The Grüneisen parameter and density of 7 crystals of space group R-3m were calculated with PBEsol, using VASP, and are collected in the table.

| crystal | Grüneisen parameter at 300 K | density (g/cm³) |
|---|---|---|
| B | 0.881 | 2.507 |
| LiBiSe2 | 1.741 | 6.630 |
| Y2MgB6 | 1.302 | 4.422 |
| CdPbSe2 | 2.131 | 7.851 |
| Li3In2 | 1.363 | 4.521 |
| KBiS2 | 1.592 | 4.872 |
| Ca2BrN | 1.552 | 3.636 |

The density ranges from 2.507 g/cm³ for B to 7.851 g/cm³ for CdPbSe2. Across the table, density and Grüneisen parameter tend to increase together: crystals with a higher density mostly have a larger Grüneisen parameter. The tendency does not hold for Y2MgB6 relative to Ca2BrN: with 4.422 g/cm³ against 3.636 g/cm³, Y2MgB6 has the higher density, but its Grüneisen parameter of 1.302 is smaller than that of Ca2BrN, 1.552.